This table collects calculated Young's modulus, mean nearest-neighbour distance, Debye temperature and longitudinal speed of sound for 6 crystals of space group Pnnm, obtained with PET-MAD-S 1.6+D3(BJ) in UPET.

| crystal | Young's modulus (GPa) | mean nearest-neighbour distance (Å) | elastic Debye temperature (K) | longitudinal speed of sound (km/s) |
|---|---|---|---|---|
| InS | 53.6 | 2.52 | 235.6 | 3.522 |
| RuSb2 | 206.8 | 2.64 | 365.9 | 5.098 |
| RuAs2 | 279.9 | 2.44 | 483.8 | 6.047 |
| RuP2 | 300.6 | 2.26 | 610.9 | 7.141 |
| FeP2 | 333.4 | 2.23 | 733.1 | 8.284 |
| OsP2 | 398.6 | 2.26 | 572.7 | 6.553 |

As a tendency, the mean nearest-neighbour distance and the longitudinal speed of sound move in opposite directions. An exception appears when RuSb2 is compared with InS. With a mean nearest-neighbour distance of 2.64 Å against 2.52 Å, RuSb2 has the larger mean nearest-neighbour distance, while its longitudinal speed of sound (5.098 km/s) is higher than that of InS (3.522 km/s). RuSb2 has the largest mean nearest-neighbour distance in the set, 2.64 Å, while FeP2 has the smallest mean nearest-neighbour distance, 2.23 Å.